**Table of Young's modulus, volume per atom and Debye temperature for crystals of three elements**

The table below lists the Young's modulus, volume per atom and Debye temperature of 16 crystals of three elements, calculated with SevenNet-l3i5 in SevenNet.

| crystal | structure | Young's modulus (GPa) | volume per atom (Å³) | elastic Debye temperature (K) |
|---|---|---|---|---|
| Ta2Nb4S15 | Cm | 48.2 | 23.3 | 248.27 |
| TaNbS8 | P422 | 74.3 | 19.2 | 312.02 |
| GaAg6Sb | Pmm2 | 28.4 | 18.9 | 131.61 |
| CrPd3Rh5 | Imm2 | 173.5 | 14.5 | 326.87 |
| NiPt2Ir2 | C2/m | 223.0 | 14.4 | 285.72 |
| Ti2MnRu | P4/mmm | 89.3 | 14.2 | 288.53 |
| HfGeO3 | cubic perovskite | 177.7 | 13.7 | 423.70 |
| Ni3IrSi4 | Pm | 136.5 | 12.9 | 362.83 |
| HfNbC2 | P-3m1 | 352.2 | 12.6 | 536.83 |
| Ti2SO3 | Amm2 | 163.2 | 12.5 | 574.57 |
| CoIrSi | P6_3/mmc | 194.4 | 12.4 | 344.70 |
| NiRuSi2 | P2_1 | 170.4 | 12.4 | 425.30 |
| Ta8Ag2O21 | C2/m | 179.6 | 11.7 | 395.67 |
| TaNbN2 | Ama2 | 476.9 | 11.0 | 606.25 |
| TiSi4C5 | R3m | 173.3 | 11.0 | 663.69 |
| Hf3Ti5N8 | P4/mmm | 342.6 | 10.5 | 590.69 |

Crystals with a larger volume per atom mostly have a lower Debye temperature. HfGeO3 does not fit this tendency. Its volume per atom is larger than that of CoIrSi (13.7 Å³ against 12.4 Å³), yet its Debye temperature is higher (423.70 K against 344.70 K). Ti2SO3 and CoIrSi have nearly the same volume per atom (12.5 Å³ and 12.4 Å³) but clearly different Debye temperatures (574.57 K and 344.70 K). The 4 crystals that contain titanium have a mean Debye temperature of 529.37 K, the others one of 366.65 K. The Debye temperature ranges from 131.61 K for GaAg6Sb up to 663.69 K for TiSi4C5.